The table below lists the minimum direct gap, elastic constant C33 and elastic constant C12 of 11 crystals of space group R-3m, calculated at the PBEsol+D3 level with SIESTA.

| crystal | minimum direct gap (eV) | C33 (GPa) | C12 (GPa) |
|---|---|---|---|
| Ca2AsBr | 1.73 | 56.4 | 23.3 |
| Ca2AsCl | 1.61 | 49.6 | 25.1 |
| NaAgBr2 | 2.42 | 44.7 | 25.8 |
| P2Te2Se | 0.39 | 61.0 | 28.6 |
| AlCuSe2 | 1.78 | 260.9 | 30.4 |
| SrMgSe2 | 2.37 | 98.6 | 34.6 |
| LiInS2 | 1.70 | 88.4 | 35.0 |
| NaAgF2 | 1.60 | 95.6 | 40.6 |
| AlAgO2 | 2.88 | 522.5 | 79.9 |
| LiInO2 | 2.48 | 140.4 | 85.8 |
| MgGeN2 | 2.66 | 431.1 | 103.7 |

- A higher elastic constant C12 tends to go with a higher elastic constant C33, although not in every case.
- This does not hold for every pair. NaAgF2 has the higher elastic constant C12 (40.6 GPa against 30.4 GPa for AlCuSe2), yet its elastic constant C33 is lower: 95.6 GPa against 260.9 GPa.
- The elastic constant C33 ranges from 44.7 GPa for NaAgBr2 to 522.5 GPa for AlAgO2.